Computed values: defect formation energy and maximum shift of a host atom of lithium interstitials

In this example, UPET and PET-OMat-S were used to calculate the defect formation energy and maximum shift of a host atom for 15 lithium interstitials, and the results are collected in the table below.

```
crystal     crystal structure                                                                      defect  defect formation energy (eV)  max. shift of a host atom (Å)
NiAs2                    C2/c                                           Li interstitial, cell of 31 atoms                        −0.781                           0.82
CsCaCl3                  Cmmm  Li interstitial, −1.5% biaxial strain in the (110) plane, cell of 31 atoms                         0.205                           0.59
YScSi2O7                   C2                                           Li interstitial, cell of 34 atoms                        −0.126                           0.34
YSc3InN5                   Cm                                           Li interstitial, cell of 31 atoms                         1.937                           0.32
Pb2SeS                   R-3m                                           Li interstitial, cell of 29 atoms                        −0.607                           0.31
ZrHfGeSnO8                I-4                                           Li interstitial, cell of 25 atoms                         0.194                           0.28
YAl2N3                 Cmc2_1                                           Li interstitial, cell of 37 atoms                         1.076                           0.21
La2Ti2O7                Fd-3m                                           Li interstitial, cell of 45 atoms                        −0.781                           0.20
CsRbZrCl6               F-43m                                           Li interstitial, cell of 37 atoms                        −1.043                           0.17
HfTiO4                P-42_1m                                           Li interstitial, cell of 25 atoms                        −1.394                           0.13
Al3InC3                 P-6m2                                           Li interstitial, cell of 29 atoms                        −0.573                           0.13
ScN               zinc blende                                           Li interstitial, cell of 33 atoms                        −0.579                           0.11
Al5InAs6                   Cm                                           Li interstitial, cell of 25 atoms                        −0.115                           0.10
Si2GeC                  P-4m2                                           Li interstitial, cell of 33 atoms                         0.447                           0.09
Mg2Si            antifluorite                                           Li interstitial, cell of 25 atoms                         0.133                           0.09
```

Among these crystals, the Li interstitial in YSc3InN5 has the highest defect formation energy (1.937 eV). The lowest value, −1.394 eV, is found for the Li interstitial in HfTiO4. Comparing maximum shift of a host atom and defect formation energy in this table, no clear relation between the two appears. If we average separately, the 3 crystals that contain yttrium reach a mean defect formation energy of 0.962 eV, and the rest reach −0.408 eV. Keep in mind that the defects are neutral and that their energies are given for exchange of atoms with the pure elements.